### Crystals of space group I-4: transverse speed of sound, formation energy, longitudinal speed of sound and elastic constant C33

This table gives calculated transverse speed of sound, formation energy, longitudinal speed of sound and elastic constant C33 of 15 crystals of space group I-4. The calculations were done with PBEsol in the unnamed plane-wave code.

```
crystal,transverse speed of sound (km/s),formation energy (eV/atom),longitudinal speed of sound (km/s),C33 (GPa)
BeTeO4,2.1,-1.395,3.466,41.2
Na2GaInS4,1.9,-0.922,3.873,26.8
LiGaSnS4,2.1,-0.743,3.763,46.5
AlGaAg2S4,2.2,-0.648,4.823,86.9
NbInS4,1.6,-0.598,2.735,34.0
CaGaInTe4,1.4,-0.595,2.631,20.1
AlAgSiSe4,2.1,-0.511,3.715,56.1
CdCuAgSiS4,2.3,-0.510,4.890,91.2
MgZnCd2Te4,1.7,-0.491,3.421,55.0
GaAgSiSe4,1.9,-0.418,3.446,50.9
InAg2BS4,2.0,-0.367,4.605,96.7
LiAgB2Se4,2.3,-0.318,4.539,79.0
MgZnSiGeP4,3.5,-0.295,6.411,110.4
ZnAu2GeTe4,1.6,-0.085,3.284,67.7
Si4SnC5,6.1,-0.037,9.835,350.5
```

- Most crystals with a higher formation energy also have a higher elastic constant C33, with some exceptions.
- GaAgSiSe4 and AlGaAg2S4 go against this. GaAgSiSe4 has the higher formation energy (−0.418 eV/atom against −0.648 eV/atom), yet its elastic constant C33, 50.9 GPa, is lower than that of AlGaAg2S4, 86.9 GPa.
- The highest formation energy belongs to Si4SnC5 with −0.037 eV/atom, the lowest formation energy to BeTeO4 with −1.395 eV/atom.
- The 3 crystals that contain zinc have a mean formation energy of −0.290 eV/atom, the others one of −0.589 eV/atom.